Using HSE06 as implemented in VASP 6.6.1, the band gap and maximum atomic spin moment were calculated for 10 crystals that contain tantalum. The results are shown below. The crystal structures used here had been relaxed beforehand with r2SCAN. The mean atomic mass in the table is simply derived from the formula of each crystal.

| crystal | band gap (eV) | mean atomic mass (u) | max. spin moment of an atom (μB) |
|---|---|---|---|
| TiTaNb2O8 (Pmmm) | 0.00 | 45.22 | 0.53 |
| Sr2TaRuO6 (P4/mmm) | 0.00 | 55.33 | 0.82 |
| HfTiTaRuO8 (P-1) | 1.50 | 53.03 | 0.86 |
| TiTaO4 (P-42_1m) | 1.71 | 48.80 | 0.86 |
| Ta2NiO6 (P4_2/mnm) | 4.19 | 57.40 | 1.73 |
| Hf2TaVO8 (Cmm2) | 2.84 | 59.74 | 1.84 |
| TaCrN2 (P3m1) | 0.00 | 65.24 | 2.49 |
| Ta2CoO6 (P4_2/mnm) | 3.83 | 57.43 | 2.73 |
| Ba4TiTa2FeO12 (I4/mmm) | 0.00 | 60.35 | 3.74 |
| TaFePb2O6 (Pmm2) | 2.12 | 74.72 | 4.22 |

- Crystals with a larger maximum atomic spin moment mostly have a higher mean atomic mass as well.
- Not every pair follows this. Although TiTaO4 has a larger maximum atomic spin moment than Sr2TaRuO6 (0.86 μB against 0.82 μB), its mean atomic mass is lower (48.80 u against 55.33 u).
- The largest maximum atomic spin moment in the table is that of TaFePb2O6, at 4.22 μB. At the other end stands TiTaNb2O8, with 0.53 μB.